Calculated values of the change in volume per atom and distance to the site's neighbours for 16 point defects in crystals that contain oxygen are collected in the table. The calculations used rigid-ion Morse in LAMMPS.

```
crystal    crystal structure                      defect  change in volume (%)  mean distance to neighbours (Å)
NiO                     R-3m  Ca-doped, cell of 28 atoms                 3.654                           2.2364
ZnSiO3                   R-3                    12.5% Sn                 3.307                           1.9952
MgCoGeO4                Imma  Sn-doped, cell of 28 atoms                 2.635                           2.0240
Ni2SiO4               spinel  Ge-doped, cell of 28 atoms                 1.838                           1.7246
BaTiO3      cubic perovskite  Zr-doped, cell of 40 atoms                 1.829                           2.0991
Al2SiO5                 Pnma  Ge-doped, cell of 32 atoms                 1.626                           1.6938
Si3SnO8                 Cmmm  Ge-doped, cell of 24 atoms                 1.449                           1.8995
MgZn3O4                P-4m2  Ni-doped, cell of 32 atoms                 0.115                           1.9755
MgZn4O5                 C2/m  Ni-doped, cell of 30 atoms                 0.095                           2.0925
Cr2CoO4               spinel  Ni-doped, cell of 28 atoms                -0.065                           1.9702
Al2NiO4               spinel  Zn-doped, cell of 28 atoms                -0.101                           1.9294
Mg4GeSnO8               P3m1  Zn-doped, cell of 28 atoms                -0.182                           2.2499
ZrGeO4                I4_1/a                      10% Si                -0.499                           1.6499
Ba2ZrTiO6              Fm-3m  Sr-doped, cell of 40 atoms                -0.516                           2.8678
Sc2O3                   R-3c  Al-doped, cell of 40 atoms                -1.662                           2.0218
Ba2SnO4               I4/mmm  Si-doped, cell of 35 atoms                -3.044                           1.8930
```

For the distance to the site's neighbours, the extremes are Sr-doped Ba2ZrTiO6 at 2.8678 Å and ZrGeO4 with 10% Si at 1.6499 Å. Comparing the change in volume per atom with the distance to the site's neighbours does not reveal any clear pattern here. Averaged over the 3 crystals that contain barium, the distance to the site's neighbours is 2.2866 Å, compared with 1.9587 Å for the rest.